Computed change in volume per atom and substitution energy of selected silver-doped crystals that contain gold

Calculations with PET-MAD-S 1.6 in UPET provided the change in volume per atom and substitution energy of the 9 silver-doped crystals that contain gold in the table.

```
crystal    crystal structure                                                               defect  change in volume (%)  substitution energy (eV)
ThAl2Au2              P4/nmm                                           Ag-doped, cell of 30 atoms                 0.356                      1.20
SrAuSi3                 I4mm                                           Ag-doped, cell of 25 atoms                 0.286                      0.94
LaAu                    Cmcm  Ag-doped, −0.5% biaxial strain in the (001) plane, cell of 24 atoms                 0.232                      1.22
AlGaAu                  R-3m                                           Ag-doped, cell of 24 atoms                 0.229                      1.20
In3Au4Sn3               P3m1                                           Ag-doped, cell of 30 atoms                 0.184                      0.61
Au                       bcc                                           Ag-doped, cell of 32 atoms                 0.024                     -0.04
CuAuSn2                   R3                                           Ag-doped, cell of 24 atoms                 0.013                      0.52
NaAu2            cubic Laves                                           Ag-doped, cell of 24 atoms                 0.008                      0.31
Li2CdAu              Heusler                                           Ag-doped, cell of 32 atoms                -0.516                      0.18
```

For most pairs of crystals in the table, the one with the larger change in volume per atom also has the higher substitution energy. Ag-doped Au and Ag-doped NaAu2 do not follow this trend. Ag-doped Au has the larger change in volume per atom (0.024 % against 0.008 %), but its substitution energy is lower (-0.04 eV against 0.31 eV). The change in volume per atom ranges from -0.516 % for Ag-doped Li2CdAu to 0.356 % for Ag-doped ThAl2Au2. The defects are treated as neutral. Defect energies are given with respect to exchange of atoms with the pure elements.